## Maximum atomic spin moment and gap between filled and empty levels of point defects in crystals that contain oxygen

Each row of the table belongs to one of 10 point defects in crystals that contain oxygen and shows its maximum atomic spin moment and gap between filled and empty levels, as VASP 6.6.1 calculates them with HSE06. A relaxation with r2SCAN precedes these calculations and supplies the structures.

| crystal | crystal structure | defect | max. spin moment of an atom (μB) | gap between filled and empty levels (eV) |
|---|---|---|---|---|
| MgTi2O5 | Cmcm | Ag-doped, cell of 48 atoms | 0.5 | 2.164 |
| La2O3 | P-3m1 | 5.56% Si | 0.5 | 0.671 |
| Sr3V2O8 | R-3m | 8.33% In | 0.5 | 1.275 |
| Na3BiO4 | P2/c | Zr-doped, cell of 32 atoms | 0.4 | 1.430 |
| SrO | rock salt | As-doped, cell of 32 atoms | 0.4 | 0.000 |
| PbTiO3 | P4mm | Sc-doped, cell of 40 atoms | 0.3 | 0.320 |
| LuVO4 | I4_1/a | Sn-doped, cell of 24 atoms | 0.1 | 0.000 |
| CaSnO3 | R-3 | 12.5% Ga | 0.1 | 0.317 |
| Sr4SnO6 | R-3c | Ga-doped, cell of 44 atoms | 0.1 | 0.518 |
| AlGaCu2O4 | P-3m1 | 12.5% Mg | 0.1 | 0.280 |

Crystals with a larger gap between filled and empty levels mostly have a larger maximum atomic spin moment as well. Ga-doped Sr4SnO6 runs against this tendency: its gap between filled and empty levels is larger than that of As-doped SrO (0.518 eV against 0.000 eV), yet its maximum atomic spin moment is smaller (0.1 μB against 0.4 μB).